**Results for films with (11-20) faces: surface energy and mean nearest-neighbour distance**

Listed below are the surface energy and mean nearest-neighbour distance of 10 films with (11-20) faces, as calculated with MACE-MPA-0 in MACE.

| crystal | crystal structure | film | surface energy (J/m²) | mean nearest-neighbour distance (Å) |
|---|---|---|---|---|
| In2SbP(11-20) | R-3m | 5.9 Å | 0.349 | 2.7533 |
| AlGaBiSb(11-20) | R3m | 6.7 Å | 0.375 | 2.6941 |
| AlInCO(11-20) | P3m1 | 8.5 Å | 0.882 | 1.9653 |
| MgHg2SeS2(11-20) | P3m1 | 8.5 Å | 0.237 | 2.5051 |
| LiGaGe(11-20) | P6_3mc | 6.3 Å | 0.584 | 2.6143 |
| Al2Ni(11-20) | P-3m1 | 5.6 Å | 1.291 | 2.3831 |
| LuAlO3(11-20) | R3c | 10.5 Å | 1.207 | 1.9240 |
| TaSiC2(11-20) | P3m1 | 4.8 Å | 1.794 | 1.8826 |
| LiInO2(11-20) | R-3m | 6.4 Å | 1.316 | 2.0300 |
| Zn2TeS(11-20) | R3m | 8.1 Å | 0.175 | 2.4003 |

Looking at the surface energy column, the values range from 0.175 J/m² for Zn2TeS(11-20) up to 1.794 J/m² for TaSiC2(11-20). In most cases, the crystal with the larger mean nearest-neighbour distance has the lower surface energy. An exception: AlGaBiSb(11-20) has a mean nearest-neighbour distance of 2.6941 Å and Zn2TeS(11-20) one of 2.4003 Å, so the mean nearest-neighbour distance of AlGaBiSb(11-20) is larger. Even so, the surface energy of AlGaBiSb(11-20) (0.375 J/m²) is higher than that of Zn2TeS(11-20) (0.175 J/m²).